# Table of band gap and formation energy for crystals of space group P4/mbm that contain oxygen

Here are 8 crystals of space group P4/mbm that contain oxygen. For each I give the band gap and formation energy as I calculated them at the LDA level with VASP.

| crystal | band gap (eV) | formation energy (eV/atom) |
|---|---|---|
| Sr2HfRuO6 | 0.000 | -3.014 |
| LiTaO3 | 2.330 | -2.962 |
| SrNbO3 | 0.000 | -3.292 |
| MoTeO6 | 0.346 | -1.705 |
| Sr2ZrRuO6 | 0.000 | -2.962 |
| SrHfO3 | 3.588 | -3.806 |
| NaTaO3 | 2.244 | -2.991 |
| SrSnO3 | 1.938 | -2.628 |

The spread in formation energy is set by MoTeO6, at -1.705 eV/atom, and SrHfO3, at -3.806 eV/atom. As far as I can tell, knowing the band gap of a crystal in this set tells you little about its formation energy.